The table lists 7 point defects in crystals that contain selenium. For each, it gives the maximum shift of a host atom and maximum atomic spin moment. All values were calculated with PBEsol in GPAW.

\begin{tabular}{lrrrr}
\hline
crystal & crystal structure & defect & max. shift of a host atom (Å) & max. spin moment of an atom (μB) \\
\hline
ZnSe & zinc blende & Zn-on-Se antisite, cell of 32 atoms & 0.0 & 0.2 \\
Ga2SeS & – & Ga-on-Se antisite, sheet, cell of 32 atoms & 0.2 & 0.1 \\
Mn2SeS & R-3m & S interstitial, cell of 29 atoms & 1.0 & 3.8 \\
BeSe & zinc blende & Be-on-Se antisite, cell of 54 atoms & 0.0 & 0.2 \\
GaSe & – & Se-on-Ga antisite, sheet, cell of 36 atoms & 0.2 & 0.2 \\
Al2SeS & – & Al vacancy (next to 1 Al and 3 Se), sheet, cell of 35 atoms & 1.1 & 0.0 \\
Al2CdSe4 & I-4 & Al vacancy (site 1 of 2), cell of 34 atoms & 0.9 & 0.2 \\
\hline
\end{tabular}

In this set, the maximum shift of a host atom does not follow the maximum atomic spin moment in any clear way.